# Mean nearest-neighbour distance and density of crystals of two elements

Listed are 9 crystals of two elements together with their mean nearest-neighbour distance and density. The values were calculated in UPET with PET-MAD-S 1.6. The mean atomic mass in the table is not a result of the calculations but follows directly from the chemical formula.

<table>
<tr><th>crystal</th><th>structure</th><th>mean nearest-neighbour distance (Å)</th><th>density (g/cm³)</th><th>mean atomic mass (u)</th></tr>
<tr><td>HfCd</td><td>P4/nmm</td><td>3.07</td><td>11.4</td><td>145</td></tr>
<tr><td>AgAu4</td><td>R-3m</td><td>2.91</td><td>16.8</td><td>179</td></tr>
<tr><td>In2Au3</td><td>P-3m1</td><td>2.80</td><td>12.8</td><td>164</td></tr>
<tr><td>AlSb</td><td>wurtzite</td><td>2.68</td><td>4.2</td><td>74</td></tr>
<tr><td>GaSi</td><td>I-4m2</td><td>2.58</td><td>4.8</td><td>49</td></tr>
<tr><td>VCr</td><td>CsCl type</td><td>2.52</td><td>7.0</td><td>51</td></tr>
<tr><td>VN</td><td>P6_3/mmc</td><td>2.06</td><td>6.3</td><td>32</td></tr>
<tr><td>CuF</td><td>P6_3/mmc</td><td>2.01</td><td>5.1</td><td>41</td></tr>
<tr><td>BaO2</td><td>Pa-3</td><td>1.89</td><td>4.9</td><td>56</td></tr>
</table>

In general, a higher mean atomic mass goes together with a larger mean nearest-neighbour distance in this set, although the relation is not strict. An exception is BaO2 compared with GaSi: its mean atomic mass is higher, 56 u against 49 u, yet its mean nearest-neighbour distance, 1.89 Å, is smaller than the 2.58 Å of GaSi. Of all entries, the mean nearest-neighbour distance is largest for HfCd and smallest for BaO2, the values being 3.07 Å and 1.89 Å respectively.